The table gives the band gap and effective hole mass of 14 crystals of space group P3m1, all of which I computed at the PW91 level using PySCF. Before these calculations, I relaxed the crystal structures with a different method, PBEsol.

| crystal | band gap (eV) | hole mass (mₑ) |
|---|---|---|
| Al2AsP | 1.8 | 0.3 |
| Zn3CdS4 | 1.6 | 0.5 |
| Zn2SeS | 1.4 | 0.3 |
| CdZnS2 | 1.4 | 0.4 |
| TiSi2C3 | 1.2 | 0.9 |
| SiSnC2 | 0.9 | 0.5 |
| Si5SnC6 | 0.9 | 0.6 |
| ZnCdTe2 | 0.8 | 0.2 |
| YGaP2 | 0.7 | 1.3 |
| Al3SbAs2 | 0.7 | 0.2 |
| ZnCdSe2 | 0.7 | 0.2 |
| CdSiCS | 0.7 | 0.5 |
| Si3PbC4 | 0.5 | 0.6 |
| Al2SbAs | 0.3 | 0.2 |

At the upper end of the band gap values lies Al2AsP with 1.8 eV. At the lower end lies Al2SbAs with 0.3 eV. Sorting the crystals by band gap reveals no clear pattern in the effective hole mass. The mean band gap is 1.3 eV for the 4 crystals that contain sulfur and 0.8 eV for those that do not.

With PW91, calculated band gaps generally come out below the measured ones.